For 9 crystals that contain silver, the table gives the bulk modulus and elastic constant C33 as calculated with PBE. The calculations were run in VASP 6.6.1.

| crystal | structure | bulk modulus (GPa) | C33 (GPa) |
|---|---|---|---|
| Cs2GaAgCl6 | P-3m1 | 9.65 | 30.05 |
| NaAgCl2 | R-3m | 31.25 | 41.35 |
| Ag3Br2Cl | P-3m1 | 39.92 | 48.62 |
| YInAg | I4mm | 62.33 | 93.63 |
| Li7Ag2N3 | R-3m | 63.30 | 220.91 |
| Al2CuAgS4 | I-4 | 71.78 | 95.71 |
| InAgO2 | R-3m | 109.02 | 277.83 |
| AlNiAgPt | P4mm | 146.00 | 171.15 |
| Al2CuAgO4 | P-6m2 | 155.45 | 469.15 |

Al2CuAgO4 has the highest elastic constant C33 in the table, 469.15 GPa, and Cs2GaAgCl6 the lowest, 30.05 GPa. On the whole, the elastic constant C33 tends to be higher where the bulk modulus is higher.

Al2CuAgS4 and Li7Ag2N3 go against this. The bulk modulus of Al2CuAgS4 is higher (71.78 GPa against 63.30 GPa), but its elastic constant C33 is lower than that of Li7Ag2N3 (95.71 GPa against 220.91 GPa). The 3 crystals that contain chlorine have a mean elastic constant C33 of 40.01 GPa, the others one of 221.40 GPa.